## Calculated band gaps of crystals of space group C2/m that contain oxygen

The following band gaps of 10 crystals of space group C2/m that contain oxygen come from calculations I ran in GPAW 26.7.0 with LDA. The geometries come from a prior relaxation with PBE. The mean atomic mass needs no calculation. I derived it from the formula of each crystal.

```
crystal	band gap (eV)	mean atomic mass (u)
AlGaO3	2.9	28.94
Al2Ga2SiO8	3.1	26.88
Hf3SiO8	2.4	57.63
AlIn2Cu3O6	0.6	45.27
HfNbIr2O8	0.0	65.32
SrRuO3	0.0	47.34
Ti3SiO8	1.3	24.97
Na2LiCo3O6	0.7	27.14
TiNb3O8	0.0	37.88
Al2O3	4.4	20.39
```

As a rule, a higher mean atomic mass goes with a smaller band gap here, with some exceptions. Hf3SiO8 and TiNb3O8 go against this: Hf3SiO8 has the higher mean atomic mass of the two (57.63 u against 37.88 u), yet its band gap is larger (2.4 eV against 0.0 eV). AlGaO3 and Ti3SiO8 likewise go against the tendency. Although AlGaO3 has the higher mean atomic mass of the two, at 28.94 u versus 24.97 u for Ti3SiO8, its band gap of 2.9 eV is larger than that of Ti3SiO8, which is 1.3 eV. Among the 4 entries that contain aluminium, the band gap averages 2.8 eV. The remaining crystals average 0.7 eV. Although the mean atomic mass of Al2Ga2SiO8 (26.88 u) is close to that of Na2LiCo3O6 (27.14 u), their values of band gap, 3.1 eV and 0.7 eV, are well separated.